# Calculated distance to the site's neighbours and maximum gap near the Fermi level for point defects in crystals that contain tellurium

Calculated distance to the site's neighbours and maximum gap near the Fermi level for 14 point defects in crystals that contain tellurium. Method r2SCAN, program VASP 6.6.1.

```
crystal     crystal structure                      defect  mean distance to neighbours (Å)  max. gap near the Fermi level (eV)
MgTe                 wurtzite  As-doped, cell of 36 atoms                           2.6222                                2.90
Rb2TeBr6                Fm-3m   K-doped, cell of 36 atoms                           3.8169                                2.14
Mg4Te3Se                P-4m2   P-doped, cell of 32 atoms                           2.5770                                1.99
Zn6WTeN8                   Pm                     12.5% C                           2.0270                                1.44
Ga2TeSe                     –             12.5% Cd, sheet                           2.7430                                1.29
ZnCdTe2                   R3m                     6.25% I                           3.0070                                1.14
BaYAgTe3                 Cmcm  Cs-doped, cell of 36 atoms                           3.7832                                1.14
Zn3TeSeS                 P3m1  Sb-doped, cell of 36 atoms                           2.5467                                0.96
MgZn5Te3S3               P3m1   I-doped, cell of 36 atoms                           2.8890                                0.91
Cd3Te2Se                 P3m1   P-doped, cell of 36 atoms                           2.5263                                0.82
GaTlTe2                I4/mcm  Cd-doped, cell of 32 atoms                           2.8489                                0.71
Sb4Te3Se3                   –               25% Sn, sheet                           2.9366                                0.61
Cd6Te2Se3S               P3m1   P-doped, cell of 36 atoms                           2.4958                                0.40
Ge2SnTe3                   Cm  In-doped, cell of 24 atoms                           3.1647                                0.27
```

No clear relation between distance to the site's neighbours and maximum gap near the Fermi level in this table.